## Minimum direct gap and effective hole mass of crystals of three elements

Using LDA (VWN) in FLEUR, we computed the minimum direct gap and effective hole mass of 16 crystals of three elements. The table summarizes what came out. Keep in mind that the geometries come from an earlier relaxation with r2SCAN. The mean atomic mass follows from the formula, so it does not depend on the method used.

| crystal | structure | minimum direct gap (eV) | mean atomic mass (u) | hole mass (mₑ) |
|---|---|---|---|---|
| Tl3SbBr6 | Fm-3m | 0.79 | 121.43 | 0.1 |
| TaFeSb | half-Heusler | 1.49 | 119.52 | 0.9 |
| CsGeBr3 | cubic perovskite | 0.58 | 89.05 | 0.1 |
| Ba3SeO2 | P-3m1 | 1.65 | 87.16 | 0.8 |
| BeCd2Se3 | P3m1 | 0.67 | 78.46 | 0.2 |
| NaAgBr2 | P3m1 | 1.45 | 72.67 | 1.0 |
| La3NbO7 | Cmcm | 3.08 | 56.51 | 2.1 |
| Hf2TiO6 | P-3m1 | 1.89 | 55.65 | 0.7 |
| Na3TaS4 | I-43m | 2.07 | 47.27 | 0.8 |
| ScInN2 | P4/nmm | 0.52 | 46.95 | 0.5 |
| Na4Br3Cl | Pm-3m | 4.05 | 45.89 | 1.0 |
| Sc3In2N5 | Immm | 0.98 | 43.45 | 0.5 |
| Ca3SeO2 | P-3m1 | 1.56 | 38.53 | 0.5 |
| Sc4InN5 | R-3m | 1.29 | 36.47 | 0.4 |
| GaBP2 | P3m1 | 1.02 | 35.62 | 0.3 |
| B2PN | P-4m2 | 0.48 | 16.65 | 0.3 |

Splitting the table by whether the crystals contain oxygen gives a mean effective hole mass of 1.0 mₑ for those 4 crystals and 0.5 mₑ for the rest. Sorting by minimum direct gap and by effective hole mass gives broadly similar orders, since crystals with a larger minimum direct gap tend to have a larger effective hole mass. When Hf2TiO6 and NaAgBr2 are compared, the tendency is reversed: Hf2TiO6 has the larger minimum direct gap, 1.89 eV against 1.45 eV, yet its effective hole mass is smaller, 0.7 mₑ against 1.0 mₑ. GaBP2 and ScInN2 form a further exception. GaBP2 has 1.02 eV for its minimum direct gap and ScInN2 has 0.52 eV, so the minimum direct gap of GaBP2 is larger. Even so, GaBP2 has an effective hole mass of 0.3 mₑ, which is smaller than the 0.5 mₑ of ScInN2.